Minimum direct gaps of crystals that contain titanium

For 10 crystals that contain titanium, the table reports minimum direct gaps as obtained from calculations with HSE06+D3(BJ). These calculations were carried out in the unnamed plane-wave code. The atomic positions and cell shapes had been optimised with PBEsol in advance. The mean atomic mass is included for reference. It is obtained from the formula rather than computed.

```
crystal             minimum direct gap (eV)  mean atomic mass (u)
Ba2TiSnO6 (Amm2)                       4.31                    54
HfTiO4 (P-4m2)                         4.01                    48
HfTiO4 (P-42_1m)                       4.11                    48
Sr2TiSnO6 (Fm-3m)                      4.90                    44
ZrHfTi2O8 (Pm)                         4.74                    41
BaCaTi2O6 (P4/mmm)                     3.58                    37
ZrTiO4 (Pmn2_1)                        5.07                    34
TiSiC2 (R3m)                           2.22                    25
TiSiN2O (Cc)                           3.81                    24
TiSiO4 (F-43m)                         6.12                    23
```

No systematic trend links the minimum direct gap to the mean atomic mass in this set.

Not every crystal considered here is known to be producible. Calculations of this type cannot decide that question, and some of the crystals exist only in theory.